## Outward shift of the neighbours and maximum shift of a host atom for a set of point defects in crystals that contain tin

This table contains the outward shift of the neighbours and maximum shift of a host atom of 6 point defects in crystals that contain tin. All values were obtained from calculations with SCAN in VASP.

```
crystal    crystal structure                                                defect  mean outward shift of neighbours (Å)  max. shift of a host atom (Å)
SnAs               rock salt                   Sn-on-As antisite, cell of 32 atoms                                   0.1                           0.08
Mg2Sn           antifluorite                          Mg vacancy, cell of 23 atoms                                   0.0                           0.07
PbSnS2                  Pmmm     Sn-on-Pb antisite (site 1 of 2), cell of 24 atoms                                   0.0                           0.04
Si5Ge6Sn                  Pm            Si vacancy (site 2 of 5), cell of 23 atoms                                  -0.2                           0.51
Si3Ge5Sn2              I-4m2                          Sn vacancy, cell of 29 atoms                                  -0.4                           0.43
Si2Ge5Sn                P3m1  Ge vacancy (next to 3 Si and 1 Sn), cell of 31 atoms                                  -0.5                           2.26
```

On the whole, the outward shift of the neighbours is smaller where the maximum shift of a host atom is larger. The Sn-on-As antisite in SnAs departs from this tendency: its maximum shift of a host atom is larger than that of the Sn-on-Pb antisite in PbSnS2 (0.08 Å against 0.04 Å), yet its outward shift of the neighbours is larger (0.1 Å against 0.0 Å).

The mean outward shift of the neighbours is -0.4 Å for the 3 crystals that contain germanium and 0.0 Å for those that do not. The outward shift of the neighbours ranges from -0.5 Å for the Ge vacancy in Si2Ge5Sn to 0.1 Å for the Sn-on-As antisite in SnAs.